The table below gives the band gap and maximum atomic spin moment of 6 crystals of space group C2/m, calculated with LDA in CP2K. The crystal structures had been relaxed beforehand with r2SCAN. Unlike the other columns, the mean atomic mass is taken from the formula rather than from the calculations.

\begin{tabular}{lrrr}
\hline
crystal & band gap (eV) & mean atomic mass (u) & max. spin moment of an atom (μB) \\
\hline
MnH4Cl2O2 & 1.88 & 18 & 4.8 \\
MnH4Br2O2 & 1.87 & 28 & 4.8 \\
MgMnO2 & 1.06 & 28 & 4.7 \\
Na3Ti2CoO6 & 0.57 & 27 & 2.2 \\
V2Mn2O7 & 0.27 & 29 & 4.5 \\
NaNiO2 & 0.00 & 28 & 0.7 \\
\hline
\end{tabular}

At 1.88 eV, the band gap of MnH4Cl2O2 is the largest in the table. That of NaNiO2, at 0.00 eV, is the smallest. The maximum atomic spin moment and the band gap tend to rise together: crystals with a larger maximum atomic spin moment mostly show a larger band gap. This does not hold for V2Mn2O7 and Na3Ti2CoO6. The maximum atomic spin moment of V2Mn2O7 is larger, at 4.5 μB against 2.2 μB, but its band gap is smaller, at 0.27 eV against 0.57 eV.